For 10 crystals that contain magnesium, the mean nearest-neighbour distance, density and formation energy were calculated with PET-MAD-S 1.6, using UPET 0.3.1. The table collects the results. Calculations of this kind do not show whether all of these crystals can be made. Some of them exist only on paper.

| crystal | structure | mean nearest-neighbour distance (Å) | density (g/cm³) | formation energy (eV/atom) |
|---|---|---|---|---|
| MgScAg2 | Heusler | 2.915 | 6.2 | -0.2565 |
| Na2Mg2SbAs | Pccm | 2.863 | 3.2 | -0.7220 |
| Mg3Cd3Te5Se | P3m1 | 2.760 | 4.7 | -0.8638 |
| Mg2PI | P3m1 | 2.646 | 3.4 | -0.9780 |
| Mg2PCl | P-6m2 | 2.574 | 2.1 | -1.1281 |
| MgCu2Se2 | P-4m2 | 2.518 | 5.3 | -0.5892 |
| MgHgS2 | P-4m2 | 2.484 | 4.9 | -0.9429 |
| Mg3Zn3Se2S4 | R3 | 2.388 | 3.5 | -1.2851 |
| Sr2CaMgF8 | I4/mmm | 2.294 | 3.9 | -4.0627 |
| MgSiN2 | I-42d | 1.836 | 3.2 | -1.3586 |

There is a tendency for the formation energy to be higher in crystals whose mean nearest-neighbour distance is larger. The tendency does not hold for Mg3Cd3Te5Se and MgCu2Se2. The mean nearest-neighbour distance of Mg3Cd3Te5Se is larger (2.760 Å against 2.518 Å), but its formation energy is lower (-0.8638 eV/atom against -0.5892 eV/atom). The formation energy ranges from -4.0627 eV/atom for Sr2CaMgF8 to -0.2565 eV/atom for MgScAg2.